Shear modulus, density, Poisson's ratio and Debye temperature of crystals that contain bismuth

The table summarizes the shear modulus, density, Poisson's ratio and Debye temperature computed for 16 crystals that contain bismuth, using the PBEsol method as implemented in the unnamed plane-wave code.

```
crystal     structure  shear modulus (GPa)  density (g/cm³)  Poisson's ratio  elastic Debye temperature (K)
Ca6SnBiN2       Fm-3m                44.49            4.367           0.1979                         370.59
Ba8Bi4H2O      I4/mmm                20.43            6.371           0.2479                         182.79
CuBiPCl        Pmn2_1                19.63            6.376           0.3135                         208.38
ScGeBiTe4        Cmme                25.23            6.495           0.2727                         208.92
GaCdBiTe          R3m                17.76            6.546           0.3109                         171.18
MgBiSbO6       P4_2nm                75.21            6.902           0.2864                         477.92
CaCdBiF        P4/nmm                18.59            7.132           0.3245                         191.78
Ba2Ag2BiAs      P-6m2                26.68            7.285           0.2524                         204.96
YBiO4            C2/c                58.93            7.675           0.3109                         391.95
ScAlBi2O6      P4/mmm                97.92            8.296           0.2716                         501.11
V2Fe2BiSb       P-4m2                44.37            9.321           0.3781                         289.95
Bi2SeO2        I4/mmm                34.22            9.633           0.3262                         238.95
V4Fe4Bi3Sb      P-43m                32.35            9.891           0.4062                         239.84
Ni2SnBi         P-6m2                51.24           10.434           0.3085                         283.03
ThBi2          P4/nmm                29.73           11.618           0.3184                         169.79
AgPtBi2         P-3m1                24.32           12.551           0.3725                         162.39
```

The upper end of the shear modulus range is occupied by ScAlBi2O6 (97.92 GPa) and the lower end by GaCdBiTe (17.76 GPa). Crystals with a higher Debye temperature tend to show a higher shear modulus as well. One counterexample is found in CuBiPCl, whose Debye temperature is higher than that of ThBi2 (208.38 K against 169.79 K) while its shear modulus is lower (19.63 GPa against 29.73 GPa). Averaged over the 5 crystals that contain oxygen, the shear modulus amounts to 57.34 GPa. The average over the rest of the table is 30.40 GPa.

No conclusion on whether each of these crystals can be made is drawn from these calculations. Some of them exist only as models.